### The density and formation energy of crystals that contain nickel

Below you will find 13 crystals that contain nickel. Their density and formation energy were calculated with rSCAN, and VASP was the program used. Strictly speaking, the mean atomic mass is not a result of these calculations but a value that follows from the formula.

| crystal | structure | mean atomic mass (u) | density (g/cm³) | formation energy (eV/atom) |
|---|---|---|---|---|
| NiPdPt2Si2 | P-4m2 | 101.91 | 11.543 | −0.640 |
| TiNiWMo | F-43m | 96.59 | 11.118 | −0.026 |
| NiPtSi | half-Heusler | 93.95 | 11.250 | −0.607 |
| Al4NiOs3 | Im-3m | 92.16 | 11.661 | −0.543 |
| NiSb | rock salt | 90.23 | 8.451 | 0.043 |
| NiSb | NiAs type | 90.23 | 8.771 | −0.260 |
| CoNiRu2 | P4/mmm | 79.94 | 10.774 | 0.253 |
| Ni2CuSn | Heusler | 74.91 | 9.620 | −0.123 |
| NiSe | NiAs type | 68.83 | 7.550 | −0.268 |
| NiCu | CsCl type | 61.12 | 9.316 | 0.111 |
| Al4Ni3Os | Im-3m | 59.28 | 8.046 | −0.653 |
| Al2NiRh | Heusler | 53.89 | 7.103 | −0.865 |
| NiSiGe | P4/nmm | 53.14 | 6.247 | −0.202 |

As a general pattern, the mean atomic mass tends to be higher where the density is higher. Some crystals may not follow it. Exceptions do occur, such as Ni2CuSn compared with NiSb (rock salt). With 9.620 g/cm³ against 8.451 g/cm³, Ni2CuSn has the higher density, but its mean atomic mass (74.91 u) is lower than that of NiSb (rock salt) (90.23 u). The atoms of NiSb (rock salt) are heavier, yet NiSb (rock salt) is the less dense of the two. The reason is that they take up more room: 17.729 Å³ per atom against 12.930 Å³ for Ni2CuSn. Density is mean atomic mass divided by volume per atom, so the extra volume more than makes up for the extra mass. The highest density belongs to Al4NiOs3, at 11.661 g/cm³. At the other end sits NiSiGe, whose density of 6.247 g/cm³ is the lowest in the table.